The table below lists surface energy and mean nearest-neighbour distance for 13 films that contain arsenic, calculated with PET-OMat-S in UPET.

| crystal | crystal structure | film | surface energy (J/m²) | mean nearest-neighbour distance (Å) |
|---|---|---|---|---|
| NiAs2(100) | Pnnm | 4.7 Å | 1.21 | 2.266 |
| CaV2As2(11-20) | P-3m1 | 3.9 Å | 1.08 | 2.486 |
| SrCd2As2(10-11) | P-3m1 | 3.4 Å | 0.44 | 2.793 |
| Ga2AsP(11-20) | R3m | 7.8 Å | 0.61 | 2.389 |
| AlAs(10-10) | wurtzite | 10.4 Å | 0.63 | 2.442 |
| Ga3As2P(11-20) | P3m1 | 9.9 Å | 0.58 | 2.420 |
| InAs(110) | zinc blende | 19.4 Å | 0.45 | 2.669 |
| Al4SbAsP2(11-20) | R3m | 8.1 Å | 0.62 | 2.408 |
| Al2GaSb2As(11-20) | P3m1 | 6.4 Å | 0.54 | 2.575 |
| BeGeAs2(11-20) | R3m | 9.7 Å | 0.71 | 2.292 |
| AlGaInAs3(11-20) | P3m1 | 10.3 Å | 0.52 | 2.503 |
| AgBiAsI(11-20) | P3m1 | 6.4 Å | 0.26 | 2.758 |
| Ga4SbAsP2(010) | Cm | 10.0 Å | 0.53 | 2.422 |

In most pairs of crystals, the one with the higher surface energy has the smaller mean nearest-neighbour distance. CaV2As2(11-20) and Ga2AsP(11-20) do not fit this pattern. Surface energy is higher for CaV2As2(11-20) (1.08 J/m² against 0.61 J/m²), while its mean nearest-neighbour distance is larger (2.486 Å against 2.389 Å). The largest mean nearest-neighbour distance in the table belongs to SrCd2As2(10-11) at 2.793 Å, the smallest to NiAs2(100) at 2.266 Å.